## Band gaps for crystals that contain oxygen

For 10 crystals that contain oxygen, the band gaps were calculated in FLEUR MaX-R8.1 at the LDA level and are listed in the table. All calculations start from structures relaxed with PBE+D3(BJ). The column for mean atomic mass is taken from the formula of each crystal rather than calculated. With LDA, calculated band gaps usually come out smaller than in measurements.

```
crystal,structure,mean atomic mass (u),band gap (eV)
CdO,P6_3/mmc,64.20,0.0
HfSnO4,P-3m1,60.20,2.2
CdBiClO2,P2_1/m,77.77,2.8
ZnO,zinc blende,40.69,0.6
Bi2IBrO2,P4mm,109.46,1.4
ZnO,wurtzite,40.69,0.7
TaO2,R-3m,70.98,0.0
Bi2SCl2O,P-4m2,89.49,1.1
GeO2,I4/m,34.88,2.6
SnPbO2,P4mm,89.48,0.6
```

The band gap and the mean atomic mass show no clear relation in this table.